### Computed data for films that contain nitrogen: minimum direct gap and surface energy

Listed below are the minimum direct gap and surface energy of 10 films that contain nitrogen. All values were calculated with PBEsol in VASP 6.6.1.

```
crystal	crystal structure	film	minimum direct gap (eV)	surface energy (J/m²)
YScN2(010)	C2/m	8.3 Å	0.266	2.535
LiZnN(110)	half-Heusler	10.3 Å	0.631	1.155
GaN(110)	zinc blende	9.6 Å	1.661	1.947
AlN(10-10)	wurtzite	10.8 Å	2.764	2.328
ZnGeN2(11-20)	R3m	4.8 Å	0.839	1.456
YAlN2(11-20)	P3m1	3.5 Å	1.818	1.004
Sc3Al2N5(010)	Immm	6.6 Å	0.828	1.215
GaAgBrN(11-20)	R3m	5.0 Å	0.779	0.642
La2Si3N4O3(100)	P-42_1m	11.7 Å	1.944	2.291
Sc3AlInN5(110)	I4mm	6.7 Å	0.959	1.089
```

In the table, the highest surface energy belongs to YScN2(010) (2.535 J/m²) and the lowest surface energy to GaAgBrN(11-20) (0.642 J/m²). In this set, the surface energy does not follow the minimum direct gap in any clear way.